Young's modulus, elastic constant C44, elastic constant C12 and elastic constant C11 of crystals that contain lithium

For 7 crystals that contain lithium I calculated the Young's modulus, elastic constant C44, elastic constant C12 and elastic constant C11 with PW91, using VASP. The results are in the table below.

```
crystal           Young's modulus (GPa)  C44 (GPa)  C12 (GPa)  C11 (GPa)
Na3LiI4 (P-43m)                     7.0        3.6      10.83         14
Na3LiBr4 (P-43m)                    9.4        5.2      13.87         17
Li3Cd (Fm-3m)                      23.1       20.1      21.89         26
Li3Ag (Fm-3m)                      21.4       20.4      25.47         28
Li3Zn (Fm-3m)                      24.2       21.1      22.86         27
Li3Au (Fm-3m)                      27.7       26.6      33.45         37
Li3AuO (Pm-3m)                     81.3       41.5      37.10         83
```

Whether I sort by elastic constant C12 or by elastic constant C11, the crystals come out in the same order. Of all entries, Li3AuO has the highest elastic constant C11, at 83 GPa, and Na3LiI4 has the lowest, at 14 GPa.